# Data for crystals that contain selenium: calculated minimum direct gaps

Listed here are 17 crystals that contain selenium with their minimum direct gaps. These are calculated values, obtained with HSE06@PBE in GPAW, not measurements. Before these calculations, the structures had been relaxed with another method, PBE. The mean atomic mass is given from the formula of each crystal. No calculation of the structure enters it.

| crystal | structure | mean atomic mass (u) | minimum direct gap (eV) |
|---|---|---|---|
| K2SeBr6 | Fm-3m | 70.7 | 2.80 |
| MgSeO | R3 | 39.8 | 2.48 |
| La4Se3N2 | Pnnm | 91.2 | 2.27 |
| Ga2SeS | Pmn2_1 | 62.6 | 2.24 |
| BaSeS | Cc | 82.8 | 2.06 |
| Mg3ZnSe2S2 | I4/mmm | 45.0 | 2.02 |
| RbNaSe | Cmcm | 62.5 | 2.02 |
| AlInHgTe2Se2 | C2 | 107.9 | 1.43 |
| Zn2Hg2SeS3 | Pmm2 | 88.4 | 1.18 |
| GaHgSe2 | I-42m | 107.1 | 1.17 |
| HfSeS | R3m | 96.5 | 1.15 |
| Zn6SnTe6Se | Cm | 96.8 | 1.00 |
| MgHgSe2 | P3m1 | 95.7 | 0.98 |
| MgHg2SeS2 | P3m1 | 94.8 | 0.97 |
| Mg2Hg4SeS5 | P3m1 | 90.9 | 0.96 |
| Pb3TeSe2 | C2/c | 151.2 | 0.89 |
| Pb2SeS | Pmm2 | 131.4 | 0.86 |

The mean atomic mass and the minimum direct gap tend to run in opposite directions here. Where the mean atomic mass is higher, the minimum direct gap is mostly smaller. Compare AlInHgTe2Se2 with Mg2Hg4SeS5: the mean atomic mass of AlInHgTe2Se2 is higher (107.9 u against 90.9 u), while its minimum direct gap is larger (1.43 eV against 0.96 eV). This runs against the tendency. GaHgSe2 and MgHg2SeS2 likewise go against the tendency. Of the two, GaHgSe2 has the higher mean atomic mass (107.1 u, compared with 94.8 u for MgHg2SeS2), and still its minimum direct gap of 1.17 eV is larger than the 0.97 eV of MgHg2SeS2. The mean atomic mass hardly differs between La4Se3N2 and Mg2Hg4SeS5, at 91.2 u and 90.9 u. Their minimum direct gaps, 2.27 eV and 0.96 eV, differ clearly.